Formation energy and density across crystals of space group P-4m2 that contain arsenic

Using SevenNet and SevenNet-l3i5, the formation energy and density were calculated for 11 crystals of space group P-4m2 that contain arsenic, as listed in the table below. The mean atomic mass in the table is not a calculated result. It follows directly from the formula.

| crystal | mean atomic mass (u) | formation energy (eV/atom) | density (g/cm³) |
|---|---|---|---|
| Ca6As2Br3Cl3 | 52.60 | -1.93 | 3.02 |
| Ga4BiAs3 | 89.08 | -0.22 | 5.69 |
| Ca6As2I2Br3Cl | 65.66 | -1.75 | 3.47 |
| Al2AsP | 39.96 | -0.57 | 3.02 |
| In2AsP | 83.88 | -0.24 | 4.97 |
| Ba3Hf3Al2As2 | 115.13 | 0.01 | 5.07 |
| In4AsP3 | 78.39 | -0.23 | 4.79 |
| In2SbAs | 106.58 | -0.16 | 5.36 |
| GaAlAs2 | 61.64 | -0.43 | 4.30 |
| Al3AgAs2Se2 | 62.08 | -0.54 | 4.19 |
| Sc3AgAs2Se2 | 68.82 | -0.88 | 3.98 |

On average, the density comes to 5.04 g/cm³ for the 3 crystals that contain indium and to 4.09 g/cm³ for the remaining ones. A higher formation energy tends to come with a higher density in this table. Ba3Hf3Al2As2 and Ga4BiAs3 go against this: Ba3Hf3Al2As2 has a formation energy of 0.01 eV/atom and Ga4BiAs3 one of -0.22 eV/atom, but the density is 5.07 g/cm³ for Ba3Hf3Al2As2 and 5.69 g/cm³ for Ga4BiAs3, so that of Ba3Hf3Al2As2 is lower. Not every crystal here has necessarily been made. Calculations like these cannot tell which ones can be, and some exist only on paper.